## Density of states near the Fermi level and distance to the site's neighbours, calculated for point defects in crystals that contain arsenic

For each of 20 point defects in crystals that contain arsenic, the table gives the density of states near the Fermi level and distance to the site's neighbours as calculated with PBEsol in Quantum ESPRESSO 7.5.

```
crystal      crystal structure                      defect  DOS within 0.4 eV of the Fermi level (states/eV per atom)  mean distance to neighbours (Å)
B4AsN3                    Pmm2                    12.5% Ge                                                      0.161                            1.967
Al2Ga4As3N3               P3m1  In-doped, cell of 36 atoms                                                      0.101                            2.284
CaFe2As2                I4/mmm  Co-doped, cell of 25 atoms                                                      0.621                            2.303
BaTi2As2O               P4/mmm  Cl-doped, cell of 24 atoms                                                      0.647                            2.357
Ga4As3N                     Cm                    16.7% Ge                                                      0.152                            2.460
Ga6AsP2N3                 P3m1                    16.7% Mg                                                      0.161                            2.466
NiAs2                     Pnnm  Pd-doped, cell of 24 atoms                                                      0.367                            2.473
Cu3AsS4                  P-43m  Cd-doped, cell of 32 atoms                                                      0.368                            2.495
In3AsPN                   P3m1                       25% O                                                      0.123                            2.526
NaZn4As3                  R-3m                      25% Li                                                      0.290                            2.531
Rh2As             antifluorite                    12.5% Sb                                                      0.401                            2.556
NbSiAs                  P4/nmm  Ge-doped, cell of 24 atoms                                                      0.240                            2.582
In2AsN                   P-4m2  Ge-doped, cell of 32 atoms                                                      0.248                            2.594
AlIn2Sb2As                P3m1   S-doped, cell of 24 atoms                                                      0.146                            2.600
MgSnAs2                    R3m                      25% In                                                      0.167                            2.642
GaInAsN                   P3m1  Sn-doped, cell of 32 atoms                                                      0.145                            2.693
Nb6AlAs                   Pm-3   P-doped, cell of 32 atoms                                                      0.967                            2.813
SrAl2InAs                 P3m1  Sb-doped, cell of 30 atoms                                                      0.370                            2.834
YCuAsP                  P4/nmm  Hf-doped, cell of 32 atoms                                                      0.179                            2.921
Mg10InAs                  Amm2                      10% Cd                                                      0.397                            3.103
```

The density of states near the Fermi level of P-doped Nb6AlAs is the highest in the table, at 0.967 states/eV per atom, and that of In-doped Al2Ga4As3N3 the lowest, at 0.101 states/eV per atom. The distance to the site's neighbours does not follow the density of states near the Fermi level in any clear way here. The 7 crystals that contain nitrogen have a mean density of states near the Fermi level of 0.156 states/eV per atom, against 0.397 states/eV per atom for the others. A similar density of states near the Fermi level does not mean a similar distance to the site's neighbours. For Rh2As with 12.5% Sb and Mg10InAs with 10% Cd the density of states near the Fermi level is 0.401 states/eV per atom and 0.397 states/eV per atom, but the distance to the site's neighbours is 2.556 Å and 3.103 Å.